## Crystals that contain molybdenum, calculated maximum zone-centre phonon frequency without LO shift, formation energy and volume per atom

Maximum zone-centre phonon frequency without LO shift, formation energy and volume per atom were calculated for 18 crystals that contain molybdenum with MACE-MPA-0 in MACE and are collected below.

```
crystal             max. phonon at Γ, no LO shift (cm⁻¹)  formation energy (eV/atom)  volume per atom (Å³)
RuMo (Pmma)                                          146                       0.027                 14.98
Ir3Mo7 (P3m1)                                        186                       0.047                 15.25
IrMo (Pmma)                                          193                      -0.335                 14.88
Ta2CoMo (Heusler)                                    230                      -0.157                 15.54
TaNb2MoP4 (P-6m2)                                    287                      -0.881                 15.17
AlAgPt2Mo12 (P2/m)                                   291                      -0.012                 15.75
Al5Mo3 (P4/mmm)                                      312                      -0.147                 15.10
Nb3MoN4 (Pm-3m)                                      361                      -0.712                 10.96
ZrMoN (P3m1)                                         367                      -0.699                 13.85
ZrMoSi4 (P2)                                         377                      -0.443                 14.98
Hf3Al2MoN2 (P3m1)                                    382                      -0.864                 14.97
Ti2NiMoSi4 (Pm)                                      413                      -0.483                 14.06
TiNbMo2N4 (Pmmm)                                     434                      -0.758                 10.32
Cr4MoN5 (R-3m)                                       460                      -0.352                  9.08
ZrMoN2 (P-3m1)                                       478                      -0.744                 11.40
Ru2Mo2CN3 (P3m1)                                     520                       0.118                 10.03
VCrMo2N4 (P-3m1)                                     578                      -0.570                  9.37
Hf2Ta3MoC6 (Cm)                                      732                      -0.685                 11.48
```

Crystals with a larger volume per atom mostly have a lower maximum zone-centre phonon frequency without LO shift. AlAgPt2Mo12 and RuMo go against the trend. Volume per atom: 15.75 Å³ and 14.98 Å³. Maximum zone-centre phonon frequency without LO shift: 291 cm⁻¹ and 146 cm⁻¹, so the maximum zone-centre phonon frequency without LO shift of AlAgPt2Mo12 is higher. Another exception: the volume per atom of Al5Mo3 is larger than that of IrMo (15.10 Å³ vs. 14.88 Å³), yet the maximum zone-centre phonon frequency without LO shift of Al5Mo3 is higher (312 cm⁻¹ vs. 193 cm⁻¹).